## Films with (11-20) faces that contain platinum: work function, density of states near the Fermi level and maximum atomic spin moment

The table we put together listed the work function, density of states near the Fermi level and maximum atomic spin moment of 10 films with (11-20) faces that contain platinum, all calculated with PBE in VASP.

```
crystal           crystal structure                     film  work function (eV)  DOS within 0.2 eV of the Fermi level (states/eV per atom)  max. spin moment of an atom (μB)
Ni2Cu5Pt7(11-20)                  –  10 Å, Ni at the surface                 4.9                                                      0.859                              0.77
NiPt(11-20)                    R-3m                    5.4 Å                 5.0                                                      1.857                              0.92
Co2Pt3Ir(11-20)                   –   8 Å, Ir at the surface                 5.1                                                      1.310                              1.95
Co2NiPt3(11-20)                   –   8 Å, Ni at the surface                 4.9                                                      1.380                              1.95
CoNiPt(11-20)                  P3m1                    4.0 Å                 4.8                                                      1.442                              2.03
CoPt(11-20)                       –   8 Å, Co at the surface                 4.9                                                      1.269                              2.04
FeNi2Pt(11-20)                P-6m2                    5.3 Å                 4.6                                                      1.148                              2.99
FeNiPt(11-20)                  P3m1                    5.3 Å                 4.7                                                      1.148                              3.06
FeNi4Pt2(11-20)                R-3m                    6.6 Å                 4.7                                                      1.471                              3.11
FeCo2Pt3(11-20)                   –   8 Å, Fe at the surface                 4.7                                                      1.116                              3.15
```

Looking down the maximum atomic spin moment column, FeCo2Pt3(11-20) came out on top with 3.15 μB, while Ni2Cu5Pt7(11-20) was at the other end with 0.77 μB. We saw maximum atomic spin moment run against work function in the main, so that a larger work function usually went with a smaller maximum atomic spin moment. Co2Pt3Ir(11-20) and Ni2Cu5Pt7(11-20) were among the cases that broke the trend. With 5.1 eV, Co2Pt3Ir(11-20) had a work function that was larger than the 4.9 eV of Ni2Cu5Pt7(11-20), and still its maximum atomic spin moment of 1.95 μB was larger than the 0.77 μB of Ni2Cu5Pt7(11-20). We saw the same thing again with FeNi4Pt2(11-20) and FeNi2Pt(11-20). Of the two, FeNi4Pt2(11-20) had the larger work function (4.7 eV versus 4.6 eV), and still it had the larger maximum atomic spin moment, 3.11 μB versus 2.99 μB. Among the 4 crystals that contain iron, the average maximum atomic spin moment was 3.08 μB, against 1.61 μB among all the others.